**Crystals that contain indium: Debye temperature and bulk modulus**

The numbers below are calculated, not measured. They give Debye temperature and bulk modulus for 10 crystals that contain indium, from PBEsol runs in VASP.

| crystal | structure | elastic Debye temperature (K) | bulk modulus (GPa) |
|---|---|---|---|
| NaInCd2Se4 | I-42m | 163.3 | 41 |
| InAs | Immm | 234.3 | 72 |
| In3As2P | I-4m2 | 252.7 | 59 |
| Ga3InS4 | Pm | 279.5 | 33 |
| Ga5InAs6 | P3m1 | 306.0 | 65 |
| AlIn2AsP2 | P3m1 | 312.6 | 68 |
| Ga2In3AsP4 | Imm2 | 321.1 | 70 |
| Al3Ga2InAs3P3 | Cm | 376.9 | 75 |
| AlGa2InP4 | I-42m | 402.8 | 80 |
| Mg2Ga3InO8 | R-3m | 548.2 | 164 |

There is a rough trend. A higher Debye temperature mostly comes with a higher bulk modulus. Ga5InAs6 and InAs go against this. Ga5InAs6 has the higher Debye temperature of the two (306.0 K against 234.3 K), but its bulk modulus is lower: 65 GPa against 72 GPa. Ga3InS4 has the lowest bulk modulus here, 33 GPa. At the other end is Mg2Ga3InO8, with 164 GPa.

Keep in mind that some of these crystals exist only on paper. The calculations do not tell us whether all of them can be made.